The following table holds density of states near the Fermi level and change in volume per atom of 12 point defects in crystals that contain silicon, as computed with r2SCAN in VASP 6.6.1.

```
crystal,crystal structure,defect,DOS within 0.4 eV of the Fermi level (states/eV per atom),change in volume (%)
CoNiSi4,R-3m,25% Ge,0.19,4.0
HfTiSi2Ge2,F222,25% Sc,0.36,0.3
Ti3TaSi4,Pmmm,8.33% Zr,0.54,1.3
TiTaSi2,P-6m2,"Hf-doped, cell of 36 atoms",0.46,0.6
Si4GeSn3,P-43m,8.33% Sb,0.23,0.4
CoSi2,fluorite,"Ga-doped, cell of 24 atoms",0.22,3.2
NiPt3Si4,Pm,6.25% As,0.28,1.1
W3MoSi8,P2/m,12.5% As,0.20,2.1
MoSi4C5,P3m1,"Sb-doped, cell of 40 atoms",0.21,1.9
Si4GeSn2C5,Cm,12.5% B,0.05,-3.0
Co2NiSi6,P-3m1,12.5% Fe,0.28,0.2
Ti2WMoSi4,Pmm2,6.25% Sb,0.46,2.2
```

We find no clear link between the density of states near the Fermi level and the change in volume per atom for these crystals. The 3 crystals that contain germanium have a mean change in volume per atom of -0.8 %. The others average 1.8 %.